Crystals of four elements: density of states near the Fermi level and maximum atomic spin moment

The calculations used rSCAN as implemented in GPAW 26.7.0. They were carried out for 7 crystals of four elements. The table gives the resulting density of states near the Fermi level and maximum atomic spin moment. Each crystal structure was first relaxed with PBE. The present values were calculated afterwards. The column of mean atomic mass was not calculated. It is derived from each formula.

\begin{tabular}{lrrrr}
\hline
crystal & structure & DOS within 0.2 eV of the Fermi level (states/eV per atom) & max. spin moment of an atom (μB) & mean atomic mass (u) \\
\hline
Mn3CuAu2Sn2 & Amm2 & 0.54 & 3.728 & 107.47 \\
MnFeNiPt & Pmmm & 0.53 & 3.715 & 91.14 \\
Ga2Fe3Co3C & P4mm & 0.54 & 2.806 & 55.09 \\
FeNiPtRe & Pmmm & 1.00 & 2.780 & 123.96 \\
FeCoNi2B4 & Pmm2 & 0.34 & 1.712 & 34.43 \\
CsKFe4As4 & Cmmm & 0.68 & 1.677 & 69.51 \\
TiTaCoRu & P4mm & 0.48 & 1.593 & 97.20 \\
\hline
\end{tabular}

No clear tendency links the maximum atomic spin moment to the mean atomic mass here.